### Calculated phonon-limited resistivity at 300 K and transverse speed of sound for crystals of three elements

Calculated here with r2SCAN in the unnamed code: phonon-limited resistivity at 300 K and transverse speed of sound of 11 crystals of three elements, one row per crystal.

```
crystal,resistivity from phonons at 300 K (μΩ cm),transverse speed of sound (km/s)
TaVN (P3m1),18,3.412
ZrHfN2 (P4/mmm),15,3.931
Al2NiCu (P4/mmm),6,3.563
Hf2TiC3 (P-3m1),14,4.264
Ta2RuW (P4/mmm),11,2.582
Al2CuRh (P4/mmm),10,3.355
SrPdGe3 (I4mm),21,2.248
ZrTaAl2 (P4/mmm),15,3.039
VWC2 (P-3m1),31,4.462
Ti2AlRu (P4/mmm),50,3.144
ScHfN2 (P4/mmm),10,4.554
```

Across these crystals, transverse speed of sound and phonon-limited resistivity at 300 K do not follow each other in any evident way. Ti2AlRu has the highest phonon-limited resistivity at 300 K of the set, 50 μΩ cm, while the lowest phonon-limited resistivity at 300 K is that of Al2NiCu, 6 μΩ cm.